Each of the 6 crystals that contain indium in this table has its density and volume per atom from a PBEsol calculation run in Quantum ESPRESSO.

| crystal | structure | density (g/cm³) | volume per atom (Å³) |
|---|---|---|---|
| Y2InN3 | Immm | 6.73 | 13.8 |
| Ga2In2Sb3As | Pm | 5.62 | 29.9 |
| Al2In2AsP3 | Pmm2 | 4.02 | 23.3 |
| GaIn4SbAs4 | R3m | 5.59 | 28.3 |
| InBSbAs | P3m1 | 6.34 | 21.1 |
| InCu | R-3m | 8.56 | 17.3 |

At the top stands InCu, whose density of 8.56 g/cm³ is the highest in the table. At the other end lies Al2In2AsP3, at 4.02 g/cm³. As a rule, though not without exceptions, the volume per atom is smaller where the density is higher. One pair that goes against it is Ga2In2Sb3As and Al2In2AsP3. Although Ga2In2Sb3As has the higher density, 5.62 g/cm³ compared with 4.02 g/cm³, its volume per atom of 29.9 Å³ is larger than the 23.3 Å³ of Al2In2AsP3. Density is mean atomic mass over volume per atom. For Ga2In2Sb3As the mass term wins: its atoms average 101 u against 56 u for Al2In2AsP3, which more than makes up for its larger volume per atom and makes it the denser of the two. Not all of these crystals are known to be makeable. Calculations like these cannot settle that, and some of the crystals exist only on paper.